# Calculated volume per atom, density and lattice parameter c of crystals of space group P3m1 that contain hydrogen

We calculated the volume per atom, density and lattice parameter c of 12 crystals of space group P3m1 that contain hydrogen with PBE, using GPAW 26.7.0, and list them in the following table. Mean atomic masses follow directly from the formulas and are not calculation results.

<table>
<tr><th>crystal</th><th>volume per atom (Å³)</th><th>density (g/cm³)</th><th>mean atomic mass (u)</th><th>c (Å)</th></tr>
<tr><td>AlGaInH9</td><td>11.758</td><td>2.596</td><td>18.4</td><td>6.269</td></tr>
<tr><td>CaGaSiH</td><td>17.521</td><td>3.291</td><td>34.7</td><td>4.780</td></tr>
<tr><td>SrAlGeH</td><td>19.775</td><td>3.952</td><td>47.1</td><td>4.995</td></tr>
<tr><td>CaGaGeH</td><td>18.060</td><td>4.217</td><td>45.9</td><td>4.809</td></tr>
<tr><td>BaAlGeH</td><td>21.813</td><td>4.529</td><td>59.5</td><td>5.250</td></tr>
<tr><td>BaSiBH</td><td>16.196</td><td>4.543</td><td>44.3</td><td>5.161</td></tr>
<tr><td>CaGaSnH</td><td>20.753</td><td>4.591</td><td>57.4</td><td>4.974</td></tr>
<tr><td>SrGaGeH</td><td>19.780</td><td>4.848</td><td>57.7</td><td>5.029</td></tr>
<tr><td>BaGaGeH</td><td>21.875</td><td>5.327</td><td>70.2</td><td>5.254</td></tr>
<tr><td>GaCdGeH</td><td>18.695</td><td>5.680</td><td>63.9</td><td>5.380</td></tr>
<tr><td>BaTlSiH</td><td>24.496</td><td>6.284</td><td>92.7</td><td>5.427</td></tr>
<tr><td>GaSnPbH</td><td>21.764</td><td>7.566</td><td>99.2</td><td>4.958</td></tr>
</table>

Compared across the table, mean atomic mass and lattice parameter c follow no evident pattern. The lattice parameter c is largest for AlGaInH9, at 6.269 Å, and smallest for CaGaSiH, at 4.780 Å.

Such calculations leave open whether all of these crystals can be made. Several are so far only on paper.